### The volume per atom and density of crystals that contain oxygen from calculation

Here we turn to 8 crystals that contain oxygen. Their volume per atom and density, as listed in the table, come from calculations with PBE performed in VASP. Unlike the other columns, the mean atomic mass requires no calculation, since it is fixed by the formula.

| crystal | structure | volume per atom (Å³) | density (g/cm³) | mean atomic mass (u) |
|---|---|---|---|---|
| Sn3TeO2 | P4/mmm | 21.84 | 6.5 | 86 |
| Ca2SnO3 | P6/mmm | 16.46 | 4.2 | 41 |
| Se2O | R-3m | 16.40 | 5.9 | 58 |
| Nb4O3 | Pm-3m | 12.20 | 8.2 | 60 |
| SrTi2O4 | R-3m | 12.17 | 4.8 | 35 |
| Li2AlO | P6/mmm | 11.71 | 2.0 | 14 |
| HfSiO4 | I-4m2 | 11.52 | 6.5 | 45 |
| Mg2GaO3 | P-3m1 | 10.46 | 4.4 | 28 |

Broadly speaking, volume per atom and mean atomic mass move together: the crystals whose volume per atom is larger mostly show a higher mean atomic mass. The tendency is not without exceptions. Thus Ca2SnO3 has a larger volume per atom than Nb4O3 (16.46 Å³ against 12.20 Å³), yet its mean atomic mass is lower: 41 u compared with 60 u. Another departure concerns SrTi2O4, whose volume per atom of 12.17 Å³ is larger than the 11.52 Å³ of HfSiO4. Even so, the mean atomic mass of SrTi2O4 (35 u) is lower than that of HfSiO4 (45 u). Consider Li2AlO and HfSiO4. Their volume per atom is practically the same, 11.71 Å³ against 11.52 Å³, but their mean atomic mass is not, at 14 u against 45 u.